## Calculated density, volume per atom, Young's modulus and bulk modulus of crystals that contain nitrogen

The table lists density, volume per atom, Young's modulus and bulk modulus for 14 crystals that contain nitrogen. All values were calculated with MACE-MPA-0 in MACE.

```
crystal             density (g/cm³)  volume per atom (Å³)  Young's modulus (GPa)  bulk modulus (GPa)
Zr2Hf4C3N3 (Cm)              11.034                  12.2                  437.7                 269
ZrCrN2 (R-3m)                 6.890                  10.3                  271.0                 222
GaAlN2 (P3m1)                 4.622                  11.2                  261.8                 169
HfTi2Ta2N5 (R3m)             11.166                  10.5                  252.0                 278
Nb6CN2 (P-31c)                7.917                  13.9                  247.1                 252
Y3In2N5 (Immm)                6.675                  14.1                  231.9                 153
HfWCN (P3m1)                 14.411                  11.2                  225.2                 213
AlGaInN3 (P3m1)               5.579                  12.6                  206.4                 156
NbAlN (P31m)                  6.090                  12.2                  191.5                 228
AlGa2B3P3N3 (P31m)            3.827                  12.1                  161.7                 111
NbCrN2 (P3m1)                 6.288                  11.4                  156.4                 182
GaInB2N4 (P2/m)               4.657                  11.7                  126.0                 131
Ti3GeN4O2 (P1)                3.109                  16.2                   73.8                  59
In3SbN2 (Imm2)                6.637                  20.6                   63.6                  79
```

As a rule, the entries with a higher density are also those with a higher bulk modulus. The trend does not hold for In3SbN2 and GaAlN2. Although the density of In3SbN2 is higher (6.637 g/cm³ versus 4.622 g/cm³), its bulk modulus is lower (79 GPa versus 169 GPa). Of all entries, HfWCN has the highest density (14.411 g/cm³) and Ti3GeN4O2 the lowest (3.109 g/cm³). Split by whether they contain hafnium, the crystals differ in mean density: 12.204 g/cm³ for those 3, 5.663 g/cm³ for the others.